## Calculated transverse speed of sound, maximum zone-centre phonon frequency without LO shift, longitudinal speed of sound and minimum optical phonon frequency for crystals that contain hafnium

The table lists the transverse speed of sound, maximum zone-centre phonon frequency without LO shift, longitudinal speed of sound and minimum optical phonon frequency of 9 crystals that contain hafnium. I calculated all values with PET-OMAD-S in UPET.

| crystal | transverse speed of sound (km/s) | max. phonon at Γ, no LO shift (cm⁻¹) | longitudinal speed of sound (km/s) | min. optical phonon at Γ (cm⁻¹) |
|---|---|---|---|---|
| ZrHfSi4 (F222) | 3.51 | 354 | 5.95 | 127.87 |
| Zr2HfTiN4 (P2/m) | 3.97 | 584 | 7.03 | 136.63 |
| Ba2HfSe4 (I4/mmm) | 2.01 | 239 | 3.73 | 31.66 |
| Hf2SiC (Pmc2_1) | 2.94 | 460 | 5.25 | 104.71 |
| Hf2Ta2CN3 (P-6m2) | 3.29 | 603 | 5.84 | 82.87 |
| HfV3Si8 (Amm2) | 3.90 | 492 | 6.84 | 138.41 |
| HfAgSn (P-62m) | 1.58 | 197 | 3.62 | 45.32 |
| YHf2Nb (Pmm2) | 1.15 | 160 | 3.21 | 21.64 |
| ZrHf2C2N (P-3m1) | 3.84 | 644 | 6.39 | 101.80 |

At the top of the longitudinal speed of sound range is Zr2HfTiN4 with 7.03 km/s, and at the bottom is YHf2Nb with 3.21 km/s. Ranking the crystals by transverse speed of sound reproduces their ranking by longitudinal speed of sound exactly. The 3 crystals that contain zirconium have a mean longitudinal speed of sound of 6.46 km/s, the others a mean of 4.75 km/s.